Computed distance to the site's neighbours and change in volume per atom of point defects in crystals that contain boron

We calculate the distance to the site's neighbours and change in volume per atom of 18 point defects in crystals that contain boron with PBEsol, using GPAW, and collect the results below.

| crystal | crystal structure | defect | mean distance to neighbours (Å) | change in volume (%) |
|---|---|---|---|---|
| LiRhB2 | P-6m2 | C-doped, cell of 24 atoms | 1.498 | −0.4 |
| ReB2 | P6_3/mmc | C-doped, cell of 24 atoms | 1.781 | −0.7 |
| LiBC | P6_3/mmc | Ge-doped, cell of 54 atoms | 1.822 | 3.6 |
| B | R-3m | 2.08% Be | 1.844 | 0.8 |
| B2PN | P3m1 | 25% Ge | 1.968 | 1.3 |
| AlBP2 | C2/m | 25% Ge | 2.050 | 2.3 |
| LuNi2B2C | I4/mmm | 10% Cu | 2.133 | 0.6 |
| FeCoB2 | Amm2 | 16.7% Ni, +2% biaxial strain in the (100) plane | 2.149 | 0.1 |
| Ga5BAs6 | P3m1 | Be-doped, cell of 48 atoms | 2.196 | 0.5 |
| CoNiB2 | Amm2 | 16.7% Au | 2.300 | 4.7 |
| LuOs3B2 | P6/mmm | P-doped, cell of 36 atoms | 2.307 | 1.8 |
| GaB2As3 | P3m1 | 25% Si | 2.375 | −0.7 |
| TaVBe2B2 | P-6m2 | W-doped, cell of 24 atoms | 2.383 | 1.0 |
| AlBAs2 | Cm | Ge-doped, cell of 32 atoms | 2.480 | 3.0 |
| Al3BAs4 | Amm2 | Ge-doped, cell of 32 atoms | 2.578 | 3.2 |
| Ga4B2Sb3As3 | P3m1 | 8.33% Sn | 2.686 | 1.4 |
| CaB6 | Pm-3m | Na-doped, cell of 28 atoms | 3.038 | 0.3 |
| BaB6 | Pm-3m | Sr-doped, cell of 28 atoms | 3.111 | −1.2 |

- At 4.7 %, the change in volume per atom of CoNiB2 with 16.7% Au is the largest in the set. Sr-doped BaB6 has the smallest, −1.2 %.
- These results do not tie the distance to the site's neighbours to the change in volume per atom in any consistent way.
- Splitting the table, the 3 crystals that contain aluminium give a mean change in volume per atom of 2.8 %, the remaining ones 0.9 %.